For 10 crystals that contain magnesium I have put together the Young's modulus and longitudinal speed of sound below. None of these numbers are measured. They come from CHGNet 0.3.0 calculations run in the chgnet package. The mean atomic mass is not a result of the calculations. It follows directly from the formula.

| crystal | structure | Young's modulus (GPa) | longitudinal speed of sound (km/s) | mean atomic mass (u) |
|---|---|---|---|---|
| MgCdCu4O6 | Cm | 24.00 | 4.8 | 40.6 |
| MgAg3 | Cu3Au type | 37.96 | 3.1 | 87.0 |
| Mg2TaMoO6 | R3 | 132.90 | 5.6 | 42.2 |
| MgCdO2 | P4/mmm | 131.12 | 6.0 | 42.2 |
| MgFe2O4 | spinel | 113.20 | 6.3 | 28.6 |
| MgF2 | Pbcn | 102.19 | 6.7 | 20.8 |
| MgBe2N2 | P-3m1 | 244.54 | 10.1 | 14.1 |
| Mg3CdO4 | Pm-3m | 129.46 | 6.5 | 31.2 |
| MgSc | CsCl type | 20.11 | 4.1 | 34.6 |
| MgRh2O4 | spinel | 81.33 | 5.4 | 42.0 |

MgBe2N2 has the highest Young's modulus in the table, at 244.54 GPa. The lowest Young's modulus belongs to MgSc, at 20.11 GPa. On the whole, the longitudinal speed of sound goes up with the Young's modulus: where the Young's modulus is higher, the longitudinal speed of sound is mostly higher too. The tendency does not hold for Mg2TaMoO6 and MgF2. Although Mg2TaMoO6 has a higher Young's modulus (132.90 GPa against 102.19 GPa), its longitudinal speed of sound (5.6 km/s) is lower than that of MgF2 (6.7 km/s).